For 6 crystals of three elements we have calculated the minimum direct gap and effective hole mass with PBE, using CP2K, and the results are collected in the following table. A word on the structures: they were relaxed with PBE+D3(BJ) before the calculations reported here. The mean atomic mass needs no calculation of this kind, since the formula determines it.

```
crystal	structure	minimum direct gap (eV)	hole mass (mₑ)	mean atomic mass (u)
W3MoSe8	Pmm2	1.07	0.8	107
W3MoSe8	Imm2	1.19	0.8	107
W2Se3S	P2/m	1.16	0.8	106
WSeS	P6_3mc	1.73	0.7	98
WMo3Se8	Pmm2	1.06	0.9	92
HfPt2S6	C2/m	1.09	1.1	85
```

Of all the crystals in the table, HfPt2S6 has the largest effective hole mass, 1.1 mₑ, and WSeS the smallest, 0.7 mₑ. Crystals with a larger minimum direct gap tend to have a smaller effective hole mass, though the rule is not without exceptions. One departure from the rule is found in HfPt2S6, whose minimum direct gap of 1.09 eV is larger than the 1.07 eV of W3MoSe8 (Pmm2), while its effective hole mass of 1.1 mₑ is larger than the 0.8 mₑ of W3MoSe8 (Pmm2). A similar minimum direct gap does not mean a similar effective hole mass, as W3MoSe8 (Pmm2) and HfPt2S6 show. Their minimum direct gap is 1.07 eV and 1.09 eV, their effective hole mass 0.8 mₑ and 1.1 mₑ.